The following table gives calculated mean nearest-neighbour distance, work function and band gap for 10 sheets that contain tin. The calculations used PBEsol and were carried out with CP2K 2026.2.

```
crystal	mean nearest-neighbour distance (Å)	work function (eV)	band gap (eV)
ZrSnTe4	2.91	5.11	0.000
Ta3SnS8	2.47	5.31	0.000
TaSnSe2S2	2.53	5.38	0.000
ReSnS4	2.42	5.46	0.000
V3SnS8	2.39	5.70	0.000
Ti3SnS8	2.44	6.03	0.000
TiSnSe2S2	2.53	6.15	0.000
VPtSn2S8	2.40	6.17	0.000
Zr3SnS8	2.56	6.58	0.000
Hf3SnS8	2.54	6.63	0.000
```

No systematic connection between the work function and the mean nearest-neighbour distance is apparent in these data. Values of the mean nearest-neighbour distance lie between 2.39 Å, for V3SnS8, and 2.91 Å, for ZrSnTe4.